We calculated mean nearest-neighbour distance, density and band gap for 8 crystals that contain tellurium. The method was r2SCAN. The program was VASP. The results are listed below. Unlike the other columns, the mean atomic mass needs no calculation. It is fixed by the formula.

| crystal | mean nearest-neighbour distance (Å) | density (g/cm³) | mean atomic mass (u) | band gap (eV) |
|---|---|---|---|---|
| Mg2TeS (P4/mmm) | 2.7931 | 3.9 | 52 | 1.5 |
| Al2TeSe2 (P1) | 2.4131 | 4.1 | 68 | 2.5 |
| Sr4Te3S (Pm-3m) | 3.2862 | 4.5 | 96 | 2.3 |
| CdCu2SnTe4 (I-42m) | 2.6449 | 6.0 | 109 | 0.2 |
| Zn3Te2Se (C222) | 2.6029 | 6.1 | 88 | 0.8 |
| PbTe (P6_3/mmc) | 3.1785 | 6.5 | 167 | 1.4 |
| Bi2SbAs5Te6 (Pm) | 2.7705 | 6.6 | 120 | 0.0 |
| GaAgTeSe (Cm) | 2.6241 | 6.8 | 96 | 0.0 |

Crystals with a higher density mostly have a smaller band gap. Compare PbTe with CdCu2SnTe4. The density of PbTe, 6.5 g/cm³, is higher than the 6.0 g/cm³ of CdCu2SnTe4. The band gap of PbTe, 1.4 eV, is larger than the 0.2 eV of CdCu2SnTe4. This goes against the tendency. PbTe and Bi2SbAs5Te6 are close in density (6.5 g/cm³ and 6.6 g/cm³). They are far apart in band gap (1.4 eV and 0.0 eV).